## C-axis product of resistivity and mean free path, density of states near the Fermi level, density and volume per atom of crystals of space group I4/mmm

Listed here are 13 crystals of space group I4/mmm with their c-axis product of resistivity and mean free path, density of states near the Fermi level, density and volume per atom, calculated with PBE in VASP 6.6.1.

```
crystal   c-axis product of resistivity and mean free path (×10⁻¹⁶ Ω m²)  DOS within 0.2 eV of the Fermi level (states/eV per atom)  density (g/cm³)  volume per atom (Å³)
LuAg2                                                               17.3                                                       0.36            10.44                 20.71
BaIr2B2                                                             41.1                                                       0.25            10.06                 17.93
HfNb2N3                                                             37.7                                                       0.41            10.06                 11.18
FeCo2                                                               11.2                                                       0.79             8.59                 11.19
LuNi2B2C                                                             9.8                                                       0.50             8.50                 10.62
Ti2Pd                                                               13.7                                                       0.66             6.92                 16.16
BaRh2P2                                                             17.0                                                       0.69             6.73                 20.00
BaRu2P2                                                             32.6                                                       0.34             6.65                 20.06
LaCo2Si2                                                             9.1                                                       0.80             6.45                 16.12
Zr2TiC3                                                             35.0                                                       0.14             6.04                 12.21
YCo2Si2                                                             11.0                                                       0.58             5.96                 14.66
ScCo2Si2                                                            10.4                                                       0.53             5.32                 13.66
Na2PdH2                                                            607.5                                                       0.08             3.50                 14.64
```

- There is a tendency for the c-axis product of resistivity and mean free path to decrease as the density of states near the Fermi level increases.
- An exception is BaRh2P2. Its density of states near the Fermi level is higher than that of LuNi2B2C (0.69 states/eV per atom against 0.50 states/eV per atom), but its c-axis product of resistivity and mean free path is larger: 17.0 ×10⁻¹⁶ Ω m² against 9.8 ×10⁻¹⁶ Ω m².
- The c-axis product of resistivity and mean free path ranges from 9.1 ×10⁻¹⁶ Ω m² for LaCo2Si2 to 607.5 ×10⁻¹⁶ Ω m² for Na2PdH2.
- Down the group, the c-axis product of resistivity and mean free path does not change in one direction: ScCo2Si2 10.4 ×10⁻¹⁶ Ω m², YCo2Si2 11.0 ×10⁻¹⁶ Ω m², LaCo2Si2 9.1 ×10⁻¹⁶ Ω m².